# The density, formation energy and volume per atom of crystals that contain ruthenium

The calculations cover 19 crystals that contain ruthenium. They were run with r2SCAN in the unnamed plane-wave code. The table collects the resulting density, formation energy and volume per atom.

```json
[
  {"crystal": "MnCoRuSi", "structure": "F-43m", "density (g/cm³)": 8.458, "formation energy (eV/atom)": -0.4789, "volume per atom (Å³)": 11.93},
  {"crystal": "ZrRuSiN", "structure": "R3m", "density (g/cm³)": 6.737, "formation energy (eV/atom)": -0.5339, "volume per atom (Å³)": 14.44},
  {"crystal": "TiRuMo2N4", "structure": "P3m1", "density (g/cm³)": 8.323, "formation energy (eV/atom)": -0.5713, "volume per atom (Å³)": 9.90},
  {"crystal": "RuMoN", "structure": "I-4m2", "density (g/cm³)": 9.957, "formation energy (eV/atom)": 0.0390, "volume per atom (Å³)": 11.73},
  {"crystal": "RuSe2", "structure": "rutile", "density (g/cm³)": 7.061, "formation energy (eV/atom)": -0.2125, "volume per atom (Å³)": 20.31},
  {"crystal": "ThRu2Si2", "structure": "I4/mmm", "density (g/cm³)": 9.436, "formation energy (eV/atom)": -0.9963, "volume per atom (Å³)": 17.26},
  {"crystal": "AlCuRu2", "structure": "Heusler", "density (g/cm³)": 9.368, "formation energy (eV/atom)": -0.0996, "volume per atom (Å³)": 12.97},
  {"crystal": "TaCuRhRu", "structure": "P4mm", "density (g/cm³)": 13.133, "formation energy (eV/atom)": -0.3344, "volume per atom (Å³)": 14.18},
  {"crystal": "Al3NiRu2", "structure": "P4/mmm", "density (g/cm³)": 7.378, "formation energy (eV/atom)": -0.7338, "volume per atom (Å³)": 12.82},
  {"crystal": "IrRu", "structure": "C2/m", "density (g/cm³)": 17.585, "formation energy (eV/atom)": -0.0375, "volume per atom (Å³)": 13.85},
  {"crystal": "Ta3AlRu8", "structure": "R3m", "density (g/cm³)": 12.558, "formation energy (eV/atom)": -0.0287, "volume per atom (Å³)": 15.19},
  {"crystal": "Al3NiRu", "structure": "I4mm", "density (g/cm³)": 6.126, "formation energy (eV/atom)": -0.6606, "volume per atom (Å³)": 13.05},
  {"crystal": "PdIrRu2Si2", "structure": "P-6m2", "density (g/cm³)": 11.455, "formation energy (eV/atom)": -0.2796, "volume per atom (Å³)": 13.46},
  {"crystal": "Rh2Ru5", "structure": "C2/m", "density (g/cm³)": 12.418, "formation energy (eV/atom)": 0.0665, "volume per atom (Å³)": 13.59},
  {"crystal": "VRuN", "structure": "I-4m2", "density (g/cm³)": 8.479, "formation energy (eV/atom)": -0.4000, "volume per atom (Å³)": 10.84},
  {"crystal": "Ir3Ru", "structure": "Imm2", "density (g/cm³)": 20.019, "formation energy (eV/atom)": 0.0186, "volume per atom (Å³)": 14.05},
  {"crystal": "NbRuMo2", "structure": "F-43m", "density (g/cm³)": 10.231, "formation energy (eV/atom)": -0.0444, "volume per atom (Å³)": 15.66},
  {"crystal": "SrZnRuO4", "structure": "I4mm", "density (g/cm³)": 6.008, "formation energy (eV/atom)": -1.5546, "volume per atom (Å³)": 12.56},
  {"crystal": "RuW3", "structure": "Cu3Au type", "density (g/cm³)": 17.548, "formation energy (eV/atom)": 0.3033, "volume per atom (Å³)": 15.44}
]
```

The range of the density runs from 6.008 g/cm³ for SrZnRuO4 to 20.019 g/cm³ for Ir3Ru. Crystals with a higher formation energy mostly have a higher density as well. This is a tendency, not a strict rule. An exception appears with RuSe2 and ThRu2Si2. Of the two, RuSe2 has the higher formation energy: -0.2125 eV/atom versus -0.9963 eV/atom. Its density, however, is lower: 7.061 g/cm³ versus 9.436 g/cm³. The mean density is 16.353 g/cm³ for the 3 crystals that contain iridium. It is 9.576 g/cm³ for the others.